# Table of band gap and volume per atom for crystals with the rock-salt structure that contain fluorine

The table lists the band gap and volume per atom of 7 crystals with the rock-salt structure that contain fluorine, calculated with r2SCAN in GPAW.

| crystal | band gap (eV) | volume per atom (Å³) |
|---|---|---|
| LiF | 10.014 | 8.2 |
| KF | 6.935 | 18.7 |
| RbF | 6.362 | 22.4 |
| CsF | 6.099 | 27.4 |
| TlF | 2.293 | 21.4 |
| InF | 1.074 | 20.5 |
| AgF | 0.000 | 15.0 |

The band gap does not follow the volume per atom in any clear way here. The volume per atom increases at every step of the series KF 18.7 Å³, RbF 22.4 Å³, CsF 27.4 Å³, where only one element changes down a group.